Each row is one of 12 crystals of space group Pmm2, with its volume per atom and density as calculated with PBE in the unnamed plane-wave code.

```
crystal	volume per atom (Å³)	density (g/cm³)
ZnCd3S4	24.426	4.511
In3Cu2Ag2Sn	20.266	8.255
SiSn4C3	19.201	5.826
Mg2Cd4PdPt	18.883	8.791
Hf5Ta3Si8	17.183	10.026
SiGe4C3	14.796	4.975
NiRu11	13.576	11.930
Zr3TiO8	11.295	5.507
TaWCN	10.771	15.063
TaVC2	10.549	10.071
HfTa3Cr2N6	10.463	12.027
TiTaN2	10.411	10.241
```

Broadly, crystals with a higher density have a smaller volume per atom, though not every pair follows this. Not every pair fits. With 8.255 g/cm³, In3Cu2Ag2Sn has a higher density than SiGe4C3 (4.975 g/cm³), and still its volume per atom of 20.266 Å³ is larger than that of SiGe4C3, 14.796 Å³. Here In3Cu2Ag2Sn has more room per atom than SiGe4C3, yet it is denser. The reason is mass: on average its atoms weigh 101 u, compared with 44 u for SiGe4C3. Since density is mean atomic mass divided by volume per atom, that settles it. If you put Mg2Cd4PdPt next to Zr3TiO8, you see the tendency fail again. The density of Mg2Cd4PdPt is higher (8.791 g/cm³ against 5.507 g/cm³), but its volume per atom (18.883 Å³) is larger than that of Zr3TiO8 (11.295 Å³). Even with the larger volume per atom, Mg2Cd4PdPt comes out denser than Zr3TiO8. Its atoms are heavier on average (100 u against 37 u), and with density being mean atomic mass over volume per atom, that is what does it. Measured volumes are usually a little smaller than those from PBE, so its densities are slightly too low.